I ran LDA calculations in SIESTA 5.4.2 for 9 crystals of space group P3m1 that contain nitrogen and collected their bulk modulus and mean nearest-neighbour distance in the table below.

```
crystal	bulk modulus (GPa)	mean nearest-neighbour distance (Å)
AlBN2	266.1	1.6344
B2PN	227.4	1.6810
InAlN2	163.8	1.9416
MgSiN2	161.1	1.7760
GaInN2	157.8	1.9826
MgGeN2	138.2	1.8758
MgSnN2	121.4	2.0458
AlGaPN	111.5	2.0253
GaInAsN	95.8	2.1232
```

Of all entries, GaInAsN comes out with the largest mean nearest-neighbour distance (2.1232 Å). The smallest mean nearest-neighbour distance is that of AlBN2, at 1.6344 Å. As a rule in this table, a larger mean nearest-neighbour distance goes together with a lower bulk modulus. I note InAlN2 against MgSiN2 as an exception: the mean nearest-neighbour distance is 1.9416 Å vs. 1.7760 Å, so the mean nearest-neighbour distance of InAlN2 is larger, while its bulk modulus, 163.8 GPa, is higher than the 161.1 GPa I get for MgSiN2. Replacing one element by the next in its group gives MgSiN2 1.7760 Å, MgGeN2 1.8758 Å, MgSnN2 2.0458 Å, so the mean nearest-neighbour distance rises at each step.